The following table gives calculated values for the bulk modulus, density and Young's modulus of 12 crystals that contain selenium. The calculations were carried out in UPET with PET-OMAD-S.

```
crystal       structure  bulk modulus (GPa)  density (g/cm³)  Young's modulus (GPa)
Cd2SeS           P4/mmm                73.0              6.6                     85
Ge3TeSe2           P2/m                60.6              6.1                     79
Al2GaInSe6           R3                72.9              5.4                     74
TaCuSe3            Amm2                72.7              8.1                     73
ZnCd3SeS3            Cm                60.0              5.0                     51
Al2CdTe2Se2          P1                34.0              4.9                     47
Cd5TeSe2S2         Imm2                51.5              5.5                     42
Li2Al2TeSe3          C2                35.3              3.7                     41
Mg2ZnCd3Se5S       P3m1                50.7              4.7                     38
MgHgSe2           P-4m2                47.5              5.8                     37
CdSe          NiAs type                69.0              7.0                     35
MgSe                R3m                46.0              3.3                     29
```

Broadly speaking, the bulk modulus increases with the density in this set, so that a higher density generally means a higher bulk modulus. The trend does not hold for Ge3TeSe2 and Al2GaInSe6. Although the density of Ge3TeSe2 is higher (6.1 g/cm³ compared with 5.4 g/cm³), its bulk modulus of 60.6 GPa is lower than the 72.9 GPa of Al2GaInSe6. For Al2GaInSe6 the density is 5.4 g/cm³ and for Cd5TeSe2S2 it is 5.5 g/cm³, almost the same value. The bulk modulus, on the other hand, is 72.9 GPa for Al2GaInSe6 and 51.5 GPa for Cd5TeSe2S2. Of the crystals in the table, Cd2SeS has the highest bulk modulus, 73.0 GPa, and Al2CdTe2Se2 has the lowest, 34.0 GPa.